## Calculated bulk modulus and Debye temperature of crystals of space group C2/m

This data set lists the bulk modulus and Debye temperature of 14 crystals of space group C2/m, all calculated with PET-OMat-S in UPET. Whether every crystal in this set can be made is not something these calculations reveal, and some of the structures exist only on paper.

| crystal | bulk modulus (GPa) | elastic Debye temperature (K) |
|---|---|---|
| ZrWSn2Se8 | 28.59 | 189 |
| Ag4TeSe2S3 | 66.11 | 209 |
| Co3AuSn4 | 106.72 | 246 |
| Nb5Ag3 | 136.95 | 249 |
| CuAgPd2 | 136.93 | 283 |
| TaCu5 | 146.97 | 287 |
| MnCoPd2 | 139.11 | 341 |
| VZn2AsO7 | 110.28 | 378 |
| PdIr4 | 284.65 | 382 |
| MnFe6 | 150.65 | 466 |
| Hf4CN3 | 249.51 | 486 |
| CoNi2 | 188.79 | 490 |
| NaNiO2 | 98.26 | 586 |
| W5Mo3N8 | 377.51 | 598 |

Looking at the bulk modulus and the Debye temperature side by side, the two tend to increase together: a higher bulk modulus mostly comes with a higher Debye temperature. An example that runs the other way is TaCu5, whose bulk modulus of 146.97 GPa is higher than the 98.26 GPa of NaNiO2, while its Debye temperature, 287 K, is lower than the 586 K found for NaNiO2. Of all entries, W5Mo3N8 has the highest Debye temperature, at 598 K, while ZrWSn2Se8 has the lowest Debye temperature, at 189 K.